Table of volume per atom and band gap for crystals of space group Cm

For 10 crystals of space group Cm the volume per atom and band gap were computed with r2SCAN, using VASP, and the results are listed below.

\begin{tabular}{lrr}
\hline
crystal & volume per atom (Å³) & band gap (eV) \\
\hline
Ge3C5 & 10.34 & 1.113 \\
ScAl2In3N6 & 13.56 & 1.672 \\
TiW3Si5 & 13.98 & 0.000 \\
Al3Ga4P3N4 & 14.41 & 0.709 \\
HfTiTa2Si8 & 15.02 & 0.000 \\
AlGaPN & 15.09 & 0.427 \\
NaZrTiBiO6 & 15.91 & 3.418 \\
InBiO3 & 16.20 & 2.844 \\
TaNbW2As8 & 17.58 & 0.000 \\
GaIn4Sb3P2 & 29.88 & 0.000 \\
\hline
\end{tabular}

GaIn4Sb3P2 has the largest volume per atom, at 29.88 Å³, while Ge3C5 has the smallest, at 10.34 Å³. The band gap does not say much about the volume per atom here. The two do not follow any clear pattern. If you take only the 3 crystals that contain indium, their mean volume per atom is 19.88 Å³. For the others it is 14.62 Å³.